Below are 16 crystals that contain zirconium with their formation energy and density. All values are calculated, with PBE in Quantum ESPRESSO. Because PBE usually overestimates volumes slightly, the densities given here are likely slightly below measured values.

| crystal | structure | formation energy (eV/atom) | density (g/cm³) |
|---|---|---|---|
| Zr4SeS7 | R3m | -1.526 | 3.79 |
| ZrHfHg2Si2 | P-3m1 | 0.032 | 10.58 |
| ZrHfSiGeO8 | I-4 | -2.812 | 6.66 |
| ZrHfO4 | P2_1/c | -3.415 | 7.13 |
| Zr2CN | Fd-3m | -1.392 | 6.86 |
| Zr2Ag | I4/mmm | -0.119 | 7.48 |
| Zr2NbN3 | Cmmm | -1.498 | 7.52 |
| ZrS | WC type | -1.669 | 5.72 |
| Ca3ZrAs2C | P-6m2 | -0.525 | 3.61 |
| Zr2NbB6 | R-3m | -0.925 | 6.34 |
| ZrHfMo2N4 | P-6m2 | -0.906 | 9.66 |
| Zr4HfC2N3 | R-3m | -1.469 | 8.13 |
| ZrHfCN | R3m | -1.411 | 9.91 |
| Ba2ZrTiO6 | P4/mmm | -3.180 | 6.01 |
| ZrSi7C8 | P3m1 | -0.161 | 3.57 |
| ZrTi2C3 | Immm | -0.846 | 5.52 |

I see no clear relation between the formation energy and the density in this table. Separating out the 6 crystals that contain hafnium gives a mean density of 8.68 g/cm³ for them and 5.64 g/cm³ for the rest.